This entry collects density and volume per atom for 14 crystals that contain phosphorus. None of the values is measured: I calculated all of them in VASP 6.6.1 with MS1.

```json
[
  {"crystal": "Ta2V2Si4As3P (I4mm)", "density (g/cm³)": 7.8, "volume per atom (Å³)": 14.799},
  {"crystal": "MoP (WC type)", "density (g/cm³)": 7.3, "volume per atom (Å³)": 14.338},
  {"crystal": "MoP (Pnma)", "density (g/cm³)": 7.3, "volume per atom (Å³)": 14.408},
  {"crystal": "MoP (rock salt)", "density (g/cm³)": 7.0, "volume per atom (Å³)": 14.963},
  {"crystal": "Nb2V2Si4As3P (I4mm)", "density (g/cm³)": 6.1, "volume per atom (Å³)": 14.860},
  {"crystal": "MoP2 (C2/m)", "density (g/cm³)": 6.0, "volume per atom (Å³)": 14.543},
  {"crystal": "MoP2 (Cmc2_1)", "density (g/cm³)": 6.0, "volume per atom (Å³)": 14.639},
  {"crystal": "GePbP2 (I-42d)", "density (g/cm³)": 5.9, "volume per atom (Å³)": 24.047},
  {"crystal": "SiPbP2 (I-42d)", "density (g/cm³)": 5.4, "volume per atom (Å³)": 22.733},
  {"crystal": "In6SbAs3P2 (P3m1)", "density (g/cm³)": 5.3, "volume per atom (Å³)": 28.873},
  {"crystal": "Ga6SbAs3P2 (P3m1)", "density (g/cm³)": 5.0, "volume per atom (Å³)": 23.092},
  {"crystal": "CdSnP2 (I-42d)", "density (g/cm³)": 4.7, "volume per atom (Å³)": 25.802},
  {"crystal": "InP (zinc blende)", "density (g/cm³)": 4.6, "volume per atom (Å³)": 26.047},
  {"crystal": "Al6SbAs3P2 (P3m1)", "density (g/cm³)": 3.4, "volume per atom (Å³)": 23.345}
]
```

The volume per atom ranges from 14.338 Å³ for MoP (WC type) to 28.873 Å³ for In6SbAs3P2. Where one crystal has a higher density than another, its volume per atom is usually smaller. The tendency does not hold for In6SbAs3P2 and Al6SbAs3P2: with 5.3 g/cm³ the density of In6SbAs3P2 is higher than the 3.4 g/cm³ of Al6SbAs3P2, while the volume per atom of In6SbAs3P2, 28.873 Å³, is larger than that of Al6SbAs3P2, 23.345 Å³. The greater density of In6SbAs3P2 comes from its heavier atoms. Their mean mass is 91.45 u, compared with 47.53 u for Al6SbAs3P2, and this outweighs the larger volume per atom. The volume per atom changes direction along the series Al6SbAs3P2 23.345 Å³, Ga6SbAs3P2 23.092 Å³, In6SbAs3P2 28.873 Å³, in which only one element moves down its group.